# Transverse speed of sound, maximum zone-centre phonon frequency without LO shift, bulk modulus and longitudinal speed of sound of crystals of space group Imm2 that contain phosphorus

Below are transverse speed of sound, maximum zone-centre phonon frequency without LO shift, bulk modulus and longitudinal speed of sound of 12 crystals of space group Imm2 that contain phosphorus. None of the values is measured. They were computed in UPET 0.3.1 with PET-OMAD-S+D3(BJ).

```
crystal,transverse speed of sound (km/s),"max. phonon at Γ, no LO shift (cm⁻¹)",bulk modulus (GPa),longitudinal speed of sound (km/s)
Al3AsP2,3.68,442.92,81.7,6.790
Al6GaAs6P,3.09,440.59,74.0,5.649
In3SbAsP,1.98,301.71,56.6,3.915
AlGaInP3,3.03,434.72,80.3,5.706
Ga5As2P3,2.98,383.38,78.1,5.304
Ga5As3P2,2.82,372.31,74.6,5.042
Al3SbAsP,2.99,407.97,70.6,5.579
Al4GaP5,3.93,454.82,86.9,7.204
Al5As2P3,3.62,446.99,81.1,6.666
Ga2In3AsP4,2.58,351.62,71.8,4.846
In5As2P3,2.33,342.12,64.9,4.421
Ga3SbAsP,2.58,337.84,67.8,4.657
```

The trend is positive. A higher longitudinal speed of sound usually comes with a higher bulk modulus. Not every pair fits. For Al6GaAs6P, the longitudinal speed of sound is 5.649 km/s, higher than the 5.304 km/s of Ga5As2P3. Its bulk modulus of 74.0 GPa is lower than the 78.1 GPa of Ga5As2P3.